For 12 crystals of three elements, the table gives the formation energies. These are calculated values, obtained with PBE in SIESTA 5.4.2. The mean atomic mass is not a calculated result. It follows directly from the chemical formula.

```
crystal   structure  formation energy (eV/atom)  mean atomic mass (u)
Zr2CuOs      P4/mmm                      −0.331                 109.1
Al6Cu2Rh       C2/m                      −0.223                  43.5
TiAl2Ni        P3m1                      −0.205                  40.1
CuAg2Sn        Pmmn                       0.055                  99.5
TiNbGe2        Amm2                      −0.318                  71.5
NiPdSi2      Pmn2_1                      −0.450                  55.3
Nb4CN3         Pmm2                      −1.157                  53.2
Zr4AlC3    P6_3/mmc                      −0.858                  53.5
Zr3Te2S         R32                      −1.034                  93.5
GaIn2H9       P-3m1                       0.236                  25.7
ZnCdO2         R-3m                      −1.354                  52.4
SnSO5          Pnma                      −1.010                  33.0
```

At 0.236 eV/atom, GaIn2H9 tops the table in formation energy, while ZnCdO2 sits at the bottom with −1.354 eV/atom. If you sort the entries by mean atomic mass, the formation energy does not follow any clear pattern. For the 3 entries that contain copper, the formation energy averages −0.166 eV/atom. For all other entries the average is −0.683 eV/atom.